# Calculated mean nearest-neighbour distance and formation energy for crystals of space group Cmcm

The table lists the mean nearest-neighbour distance and formation energy of 11 crystals of space group Cmcm, calculated with r2SCAN in VASP 6.6.1. The mean atomic mass does not come from the calculations. It follows from the formula.

| crystal | mean nearest-neighbour distance (Å) | mean atomic mass (u) | formation energy (eV/atom) |
|---|---|---|---|
| YBi2 | 3.24 | 169.0 | −0.63 |
| Ti2Pd3 | 2.63 | 83.0 | −0.63 |
| MgZn3Ag2 | 2.63 | 72.7 | −0.01 |
| VGa | 2.53 | 60.3 | −0.18 |
| SrSi | 2.88 | 57.9 | −0.55 |
| TaSbO5 | 1.89 | 54.7 | −2.08 |
| CaSn2O5 | 2.06 | 44.7 | −2.19 |
| CdSO4 | 1.61 | 34.7 | −1.56 |
| VCrO4 | 1.75 | 27.8 | −2.50 |
| NaMg2 | 3.17 | 23.9 | 0.10 |
| Al2O3 | 1.86 | 20.4 | −3.08 |

A larger mean nearest-neighbour distance tends to go with a higher formation energy. YBi2 breaks the pattern relative to MgZn3Ag2. Its mean nearest-neighbour distance is larger (3.24 Å against 2.63 Å), and still its formation energy is lower (−0.63 eV/atom against −0.01 eV/atom). Likewise, CaSn2O5 shows a larger mean nearest-neighbour distance than CdSO4 (2.06 Å versus 1.61 Å) and still has a formation energy (−2.19 eV/atom) that is lower than that of CdSO4 (−1.56 eV/atom). NaMg2 has the highest formation energy in the table, 0.10 eV/atom, and Al2O3 the lowest, −3.08 eV/atom.